**Computed bulk modulus and elastic constant C33 across crystals of space group P-6**

Calculated bulk modulus and elastic constant C33 are given for 8 crystals of space group P-6, using MACE-MPA-0 as implemented in MACE 0.3.16. The mean atomic mass is not a calculated result but follows from the formula.

| crystal | mean atomic mass (u) | bulk modulus (GPa) | C33 (GPa) |
|---|---|---|---|
| V3Al3N8 | 24.70 | 134.9 | 259.4 |
| Ti3Co3SiGe2 | 54.86 | 180.7 | 249.7 |
| TaNb5C6 | 59.80 | 264.4 | 503.1 |
| TaNb5N6 | 60.79 | 328.8 | 560.3 |
| Zr3Co3SiGe2 | 69.31 | 168.0 | 250.7 |
| Zr2Ru2AsP | 81.75 | 220.0 | 306.5 |
| LaCeBr6 | 94.81 | 23.6 | 52.9 |
| HfTa2N3 | 97.07 | 259.8 | 467.1 |

In general, elastic constant C33 and bulk modulus rise together in this set. An exception is V3Al3N8, whose elastic constant C33 of 259.4 GPa exceeds that of Ti3Co3SiGe2 (249.7 GPa), yet whose bulk modulus (134.9 GPa) is lower than that of Ti3Co3SiGe2 (180.7 GPa).

Among the 3 crystals that contain tantalum, the mean bulk modulus is 284.3 GPa. For all others it is 145.4 GPa. We find the lowest bulk modulus for LaCeBr6, 23.6 GPa, and the highest for TaNb5N6, 328.8 GPa.